### Effective hole mass, mean nearest-neighbour distance and band gap computed for crystals of 5 elements

The following table gives calculated effective hole mass, mean nearest-neighbour distance and band gap for 6 crystals of 5 elements. The calculations used PBEsol and were carried out with the unnamed code. Mean atomic masses are included for reference. They follow from the formula of each crystal.

```
crystal,hole mass (mₑ),mean atomic mass (u),mean nearest-neighbour distance (Å),band gap (eV)
Lu4ScAl2GaO12 (R3),1.8,53,1.999,3.6
BaSrZrTiO6 (F-43m),1.2,46,2.152,2.4
YSc3Al4In4N12 (P3m1),0.7,40,2.171,1.6
Y2Sc2Ga2InN7 (Imm2),0.5,44,2.198,1.1
MgZnCd6Hg2Se10 (P1),0.1,98,2.575,0.3
CsKAgSbCl6 (F-43m),0.4,61,2.849,1.1
```

As a tendency, the band gap is larger for crystals whose effective hole mass is larger. The band gap ranges from 0.3 eV for MgZnCd6Hg2Se10 to 3.6 eV for Lu4ScAl2GaO12.